### Gallium vacancies: gap between filled and empty levels and maximum atomic spin moment

Below are gap between filled and empty levels and maximum atomic spin moment for 8 gallium vacancies. All values come from LDA calculations run in GPAW. All structures were taken from an earlier relaxation with PBE.

```
crystal     crystal structure                                                                  defect  gap between filled and empty levels (eV)  max. spin moment of an atom (μB)
Al2Ga3AsP4               Imm2                     Ga vacancy (next to 1 As and 3 P), cell of 29 atoms                                      0.00                             0.116
GaF3                     R-3c                                            Ga vacancy, cell of 31 atoms                                      0.28                             0.365
GaN                  wurtzite  Ga vacancy, +4.5% biaxial strain in the (0001) plane, cell of 35 atoms                                      0.00                             0.241
Ga5InN6                    Pm                              Ga vacancy (site 2 of 5), cell of 23 atoms                                      0.00                             0.262
AlGa2N3                P6_3mc                              Ga vacancy (site 2 of 2), cell of 35 atoms                                      0.16                             0.270
CaGa4O7                  C2/c                              Ga vacancy (site 1 of 2), cell of 23 atoms                                      0.07                             0.439
Ga3AlN4                 P-43m                                            Ga vacancy, cell of 31 atoms                                      0.30                             0.225
AlGaO3                     Cm                              Ga vacancy (6-fold site), cell of 29 atoms                                      0.00                             0.291
```

The maximum atomic spin moment ranges from 0.116 μB for the Ga vacancy in Al2Ga3AsP4 to 0.439 μB for the Ga vacancy in CaGa4O7. Compared crystal by crystal, gap between filled and empty levels and maximum atomic spin moment follow no recognizable pattern. The 4 crystals that contain aluminium have a mean maximum atomic spin moment of 0.226 μB, the others one of 0.327 μB.